For each of 10 crystals that contain oxygen, the band gap, minimum optical phonon frequency and volume per atom were calculated with r2SCAN in the unnamed code and entered in the table below.

```
crystal     structure  band gap (eV)  min. optical phonon at Γ (cm⁻¹)  volume per atom (Å³)
ZrSiO4         P2_1/c           3.11                            -97.5                  10.0
BaTiAl2O6         R32           1.89                           -325.3                  10.8
HfGeO4         Pmn2_1           2.82                             93.2                  10.9
GeSn3O8          Pmmm           1.59                             89.9                  11.4
CaCdSi2O6        C2/c           4.28                             77.2                  12.2
SrCaO4           I422           3.25                            171.5                  12.6
HgO2             Pa-3           0.00                             40.0                  13.8
CaZr2SnO6      P4/mmm           3.07                           -186.8                  14.1
Sr2Nb2O7         C2/m           4.54                             86.3                  17.8
Rb2SnO2    P2_12_12_1           2.54                             31.4                  24.4
```

Between minimum optical phonon frequency and band gap the table reveals no consistent trend. The minimum optical phonon frequency ranges from -325.3 cm⁻¹ for BaTiAl2O6 to 171.5 cm⁻¹ for SrCaO4. Any negative phonon frequency in the table is to be read as an imaginary frequency. It indicates that the structure is unstable in this form.